**Change in volume per atom and distance to the site's neighbours for a set of hafnium-doped crystals that contain oxygen**

Below are the change in volume per atom and distance to the site's neighbours of 13 hafnium-doped crystals that contain oxygen. The values come from SevenNet-0 calculations done in SevenNet, not from measurement.

```
crystal    crystal structure                      defect  change in volume (%)  mean distance to neighbours (Å)
La2Zr2O7               Fd-3m  Hf-doped, cell of 44 atoms                  -0.6                             2.53
MgO                rock salt  Hf-doped, cell of 54 atoms                   3.0                             2.18
Sc2ZnO4                  R3m  Hf-doped, cell of 28 atoms                   0.0                             2.13
BaTi2As2O             P4/mmm  Hf-doped, cell of 24 atoms                   2.1                             2.12
Ca3InO                 Pm-3m  Hf-doped, cell of 35 atoms                  -1.4                             2.10
TaBiO4                   P-1  Hf-doped, cell of 24 atoms                  -0.4                             2.10
BiFeO3                   R3c  Hf-doped, cell of 30 atoms                   2.1                             2.10
Sc2AlGaO6                 R3  Hf-doped, cell of 40 atoms                   0.3                             2.10
VO2                 P4_2/mnm  Hf-doped, cell of 24 atoms                   2.7                             2.07
LiLaTi2O6               Pmm2  Hf-doped, cell of 40 atoms                   1.5                             2.07
ZrO2                P4_2/nmc  Hf-doped, cell of 24 atoms                  -0.6                             2.06
YVO4                  I4_1/a  Hf-doped, cell of 24 atoms                   2.4                             1.97
TiSiO4                    C2  Hf-doped, cell of 36 atoms                   1.2                             1.94
```

Of all entries, Hf-doped La2Zr2O7 has the largest distance to the site's neighbours (2.53 Å), while Hf-doped TiSiO4 has the smallest (1.94 Å). For these crystals, knowing the distance to the site's neighbours tells you little about the change in volume per atom.